### Maximum shift of a host atom, density of states near the Fermi level, outward shift of the neighbours and defect formation energy of tantalum vacancies in crystals that contain carbon

The values below are calculated with PBEsol in VASP and cover the maximum shift of a host atom, density of states near the Fermi level, outward shift of the neighbours and defect formation energy of 8 tantalum vacancies in crystals that contain carbon.

| crystal | crystal structure | defect | max. shift of a host atom (Å) | DOS within 0.4 eV of the Fermi level (states/eV per atom) | mean outward shift of neighbours (Å) | defect formation energy (eV) |
|---|---|---|---|---|---|---|
| Ta6CN2 | P312 | Ta vacancy, cell of 26 atoms | 0.155 | 0.4 | 0.01 | 3.87 |
| ZrTa7C8 | I4/mmm | Ta vacancy (site 2 of 3), cell of 31 atoms | 0.078 | 0.3 | 0.02 | 4.63 |
| HfTa2NbC4 | P2/m | Ta vacancy (site 2 of 2), cell of 31 atoms | 0.085 | 0.3 | 0.04 | 5.82 |
| HfTa2C3 | P2/m | Ta vacancy (site 2 of 3), cell of 23 atoms | 0.089 | 0.2 | 0.07 | 5.50 |
| TaSiC2 | P6_3mc | Ta vacancy, cell of 31 atoms | 0.096 | 0.3 | 0.07 | 3.82 |
| TaWMo2C4 | P3m1 | Ta vacancy, cell of 31 atoms | 0.100 | 0.2 | 0.08 | 4.66 |
| HfTaNbC3 | Imm2 | Ta vacancy, cell of 29 atoms | 0.121 | 0.3 | 0.09 | 5.96 |
| ScTaC2 | Pmmn | Ta vacancy, cell of 31 atoms | 0.130 | 0.3 | 0.10 | 9.54 |

With 9.54 eV, the Ta vacancy in ScTaC2 tops the table in defect formation energy, and the Ta vacancy in TaSiC2 comes last with 3.82 eV. The outward shift of the neighbours and the defect formation energy follow a common tendency, with a larger outward shift of the neighbours generally going with a higher defect formation energy. Compared with the Ta vacancy in ZrTa7C8, the Ta vacancy in TaSiC2 has a larger outward shift of the neighbours (0.07 Å against 0.02 Å) but a lower defect formation energy (3.82 eV against 4.63 eV), contrary to the trend.